The table below lists the elastic constant C44, maximum zone-centre phonon frequency without LO shift and bulk modulus of 16 crystals of space group P4mm, calculated with MACE-MPA-0 in MACE.

| crystal | C44 (GPa) | max. phonon at Γ, no LO shift (cm⁻¹) | bulk modulus (GPa) |
|---|---|---|---|
| SrTiRu2Si2 | 12 | 319.7 | 70 |
| Ni3Ag3Sb2 | 16 | 179.8 | 96 |
| ZrNbPb2O6 | 21 | 711.9 | 118 |
| SrHfRu2Si2 | 27 | 322.2 | 88 |
| SrZrRu2Si2 | 36 | 323.0 | 93 |
| Zn3FeNi3Ge | 52 | 228.6 | 122 |
| Zr2Ti2SiGe | 57 | 341.3 | 117 |
| CoPtRu2Si8 | 61 | 358.2 | 166 |
| HfAlCoRh | 79 | 299.8 | 182 |
| Zr2TiVN4 | 84 | 604.1 | 230 |
| TiWSi2Ge2 | 101 | 296.2 | 140 |
| MnCo2Ni2Pt3 | 114 | 223.1 | 188 |
| Mn2Fe3CoNi4 | 121 | 253.3 | 131 |
| Mn2Ni3Pt3 | 121 | 243.4 | 209 |
| Co3Ni3Ru2 | 133 | 208.0 | 218 |
| TiTaCo9Mo | 144 | 269.9 | 215 |

The highest elastic constant C44 in the table belongs to TiTaCo9Mo, at 144 GPa. The lowest belongs to SrTiRu2Si2, at 12 GPa. In most cases, a crystal with a higher bulk modulus also has a higher elastic constant C44.

Comparing Zr2TiVN4 with Mn2Fe3CoNi4 gives a counterexample. The bulk modulus is higher for Zr2TiVN4 (230 GPa against 131 GPa), while the elastic constant C44 is lower (84 GPa against 121 GPa). Of the crystals in the table, 3 contain strontium. Their mean elastic constant C44 is 25 GPa, while that of the other crystals is 85 GPa.